Calculations with PBE+D3(BJ) in VASP were made for 10 point defects in crystals that contain iodine, and the change in volume per atom, maximum gap near the Fermi level, distance to the site's neighbours and maximum atomic spin moment obtained from them are listed below.

```
crystal    crystal structure                      defect  change in volume (%)  max. gap near the Fermi level (eV)  mean distance to neighbours (Å)  max. spin moment of an atom (μB)
SbSeI                   Pnma  Bi-doped, cell of 24 atoms                  1.91                                0.64                            3.017                              0.14
SbSI                    Pnma                    12.5% Te                 -1.13                                1.02                            3.009                              0.34
MgCdI2Br2               Pmm2                      25% Te                  1.34                                1.73                            2.771                              0.43
Sb4S4I3Br                 Pm  As-doped, cell of 24 atoms                  0.73                                0.93                            2.739                              0.16
CdI2                    P3m1                    16.7% Se                 -6.10                                1.44                            2.737                              0.40
MgI2               CdI2 type  Se-doped, cell of 27 atoms                 -0.74                                3.07                            2.637                              0.41
BeI2                    Ibam  Cu-doped, cell of 30 atoms                 -0.21                                3.29                            2.574                              0.29
SbI3Cl8                  P-1                    8.33% Se                  1.03                                0.46                            2.488                              0.17
TiPI                    P3m1   S-doped, cell of 27 atoms                  0.39                                0.62                            2.422                              0.16
BiIO                  P4/nmm  Ti-doped, cell of 24 atoms                 -2.21                                1.54                            2.022                              0.77
```

Among the crystals of the table, Cu-doped BeI2 had the largest maximum gap near the Fermi level, at 3.29 eV, and SbI3Cl8 with 8.33% Se the smallest, at 0.46 eV. In most cases, a crystal with a larger maximum gap near the Fermi level than another also had a larger maximum atomic spin moment. This did not hold for Cu-doped BeI2 and Ti-doped BiIO. The maximum gap near the Fermi level of Cu-doped BeI2 was larger (3.29 eV against 1.54 eV), while its maximum atomic spin moment was smaller (0.29 μB against 0.77 μB). Crystals that contain antimony, of which there were 4, had a mean maximum gap near the Fermi level of 0.76 eV, compared with 1.95 eV for all others.